We calculated the bulk moduli of 6 crystals of space group I4/mcm with LDA, using VASP, and collected the results in this table. No calculation is needed for the mean atomic mass, since the formula fixes it.

```
crystal  bulk modulus (GPa)  mean atomic mass (u)
TlSe                  34.96                141.68
InTlSe2               35.43                119.29
TlS                   37.23                118.22
GaTlSe2               38.71                108.01
AlTlSe2               38.80                 97.33
Mg2Ni                 72.05                 35.77
```

Here the ranking by bulk modulus is the ranking by mean atomic mass reversed, all the way through. Among these, Mg2Ni has the highest bulk modulus (72.05 GPa) and TlSe has the lowest bulk modulus (34.96 GPa).